Here we turn to 8 crystals of space group I4/mmm that contain nickel. Their net spin moment per atom and density of states near the Fermi level, as listed in the table, come from calculations with LDA performed in VASP. Before these calculations, all structures were relaxed with PBEsol. The mean atomic mass is not a calculated result. It follows directly from the chemical formula.

\begin{tabular}{lrrr}
\hline
crystal & net moment per atom (μB) & DOS within 0.2 eV of the Fermi level (states/eV per atom) & mean atomic mass (u) \\
\hline
AlNi7 & 0.3 & 1.375 & 55 \\
FeNi2 & 1.2 & 0.974 & 58 \\
FeNi3 & 1.1 & 1.038 & 58 \\
CoNi8 & 0.7 & 1.451 & 59 \\
CoNi3 & 0.8 & 1.308 & 59 \\
Ni2Cu & 0.3 & 1.859 & 60 \\
MnGaNi2 & 1.0 & 0.630 & 61 \\
Co2NiMo2 & 0.5 & 1.227 & 74 \\
\hline
\end{tabular}

Crystals with a larger net spin moment per atom tend to have a lower density of states near the Fermi level. The tendency is not without exceptions. Thus FeNi2 has a larger net spin moment per atom than MnGaNi2 (1.2 μB against 1.0 μB), yet its density of states near the Fermi level is higher: 0.974 states/eV per atom compared with 0.630 states/eV per atom.